Here we look at 16 crystals of two elements. For each one, the effective electron mass, longitudinal speed of sound and transverse speed of sound were computed with r2SCAN, using VASP, and the results are collected in the table.

| crystal | electron mass (mₑ) | longitudinal speed of sound (km/s) | transverse speed of sound (km/s) |
|---|---|---|---|
| BaTe (rock salt) | 0.384 | 3.32 | 1.9 |
| CdSe (zinc blende) | 0.092 | 3.63 | 1.7 |
| SrTe (rock salt) | 0.359 | 3.70 | 2.2 |
| GeO2 (P3_121) | 0.409 | 4.30 | 2.5 |
| SrSe (rock salt) | 0.391 | 4.36 | 2.6 |
| SrS (rock salt) | 0.416 | 5.26 | 3.1 |
| Y2O3 (P-3m1) | 0.795 | 6.34 | 3.1 |
| SiGe (P-6m2) | 0.318 | 6.54 | 3.9 |
| SnO2 (Pbca) | 0.219 | 6.63 | 3.5 |
| TiO2 (P6_222) | 1.209 | 6.64 | 2.3 |
| OsP2 (Pnnm) | 0.802 | 6.95 | 4.3 |
| GaN (rock salt) | 0.240 | 7.85 | 4.7 |
| Si13Sn (R3) | 0.262 | 8.06 | 4.9 |
| AlP (zinc blende) | 0.321 | 8.26 | 4.7 |
| FeS2 (Pnnm) | 1.551 | 8.28 | 5.3 |
| BP (wurtzite) | 0.338 | 11.66 | 7.7 |

Knowing the effective electron mass of a crystal in this table tells you little about its longitudinal speed of sound. Scanning the effective electron mass column, you will find the largest value for FeS2, at 1.551 mₑ, and the smallest for CdSe, at 0.092 mₑ.